Ionisation energy, band gap and electron affinity of films with (010) faces

The table lists the ionisation energy, band gap and electron affinity of 16 films with (010) faces, calculated with HSE06@PBE in GPAW 26.7.0. These calculations start from structures relaxed with PBE.

```
crystal	crystal structure	film	ionisation energy (eV)	band gap (eV)	electron affinity (eV)
HfO2(010)	Pca2_1	10.1 Å	8.2	5.2	3.001
MgSiN2(010)	Pna2_1	16.2 Å	6.4	4.3	2.133
SiO2(010)	Cc	8.8 Å	8.0	3.5	4.407
ZrO2(010)	P2_1/c	10.5 Å	4.9	3.5	1.339
GaAlN2(010)	Cm	6.3 Å	6.8	3.4	3.303
MgSn2O3(010)	P2_1/m	4.0 Å	5.6	3.4	2.160
Al4As3F3(010)	Cm	4.0 Å	6.4	3.1	3.252
ZnCd2Se2S(010)	Cm	8.4 Å	6.5	2.4	4.042
Al2GaAs2P(010)	Imm2	12.0 Å	5.7	1.8	3.873
Al3Ga2Sb5(010)	Cm	4.4 Å	5.3	1.8	3.572
AlGa2As2P(010)	Imm2	18.0 Å	5.5	1.6	3.940
Ge2SnTe2S(010)	Cm	8.4 Å	5.0	1.2	3.809
AlIn2As2P(010)	Cm	6.3 Å	5.6	1.2	4.381
AlGa3InAs5(010)	Cm	6.2 Å	5.4	1.0	4.484
AlGa2SbP2(010)	–	12 Å, Sb at the surface	4.6	0.7	3.854
Cs6InAs3(010)	P2_1/m	12.9 Å	2.2	0.7	1.466
```

There is a tendency for the band gap to be larger when the ionisation energy is higher. Al2GaAs2P(010) and ZrO2(010) go against this tendency. Al2GaAs2P(010) has the higher ionisation energy (5.7 eV against 4.9 eV), yet its band gap is smaller: 1.8 eV against 3.5 eV. Similar ionisation energies do not guarantee similar band gaps: MgSiN2(010) has 6.4 eV and 4.3 eV, ZnCd2Se2S(010) has 6.5 eV and 2.4 eV.